Computed density and volume per atom of crystals of space group Cmmm that contain oxygen

PET-OMat-S calculations in UPET supplied the density and volume per atom of the 14 crystals of space group Cmmm that contain oxygen in the following table. The mean atomic mass is fixed by the composition and is not an outcome of the calculations.

```
crystal      density (g/cm³)  mean atomic mass (u)  volume per atom (Å³)
MoTe3O12               4.997                    42                 13.93
MnGeO4                 5.455                    32                  9.72
MnSnO4                 5.880                    40                 11.19
SrCu2O3                5.322                    44                 13.66
MnPbO4                 7.386                    54                 12.22
TiV3O8                 4.375                    27                 10.39
MnSiO4                 4.607                    25                  8.83
TiTaO4                 7.072                    49                 11.46
TaNb3O8                6.647                    49                 12.23
TiGeO4                 4.975                    31                 10.26
Pt2PbO3               11.273                   108                 15.84
CrSnO4                 5.769                    39                 11.26
TaV4RuO12              5.792                    38                 10.80
Ba4CaZr5O15            5.701                    51                 14.98
```

The largest volume per atom belongs to Pt2PbO3 (15.84 Å³) and the smallest to MnSiO4 (8.83 Å³). The volume per atom and the mean atomic mass broadly go together: crystals whose volume per atom is larger mostly have a higher mean atomic mass. An exception is MoTe3O12: its volume per atom is larger than that of MnPbO4 (13.93 Å³ against 12.22 Å³), yet its mean atomic mass is lower (42 u against 54 u). For the 4 crystals that contain manganese, the mean volume per atom comes to 10.49 Å³. The remaining crystals average 12.48 Å³.